**Computed bulk modulus and transverse speed of sound: crystals that contain bromine**

For 7 crystals that contain bromine, the bulk modulus and transverse speed of sound were calculated with PBE+D3(BJ). The calculations were run in SIESTA 5.4.2, and the results are collected in the table.

```
crystal             bulk modulus (GPa)  transverse speed of sound (km/s)
KSr2AsBr2 (P-6m2)                 26.9                             1.959
Li2CuBr3 (P-3m1)                  38.5                             2.049
LiBr (NiAs type)                  31.8                             2.419
KBr (rock salt)                   17.9                             1.783
LiBr (zinc blende)                22.3                             1.429
LiBr (wurtzite)                   21.7                             1.373
LiBr (rock salt)                  32.3                             2.554
```

Among the listed crystals, the transverse speed of sound is highest for LiBr (rock salt), at 2.554 km/s, and lowest for LiBr (wurtzite), at 1.373 km/s. A tendency can be seen for the transverse speed of sound to be higher in crystals whose bulk modulus is higher. This does not hold for every pair. Li2CuBr3 has a higher bulk modulus than LiBr (NiAs type) (38.5 GPa against 31.8 GPa), but a lower transverse speed of sound (2.049 km/s against 2.419 km/s).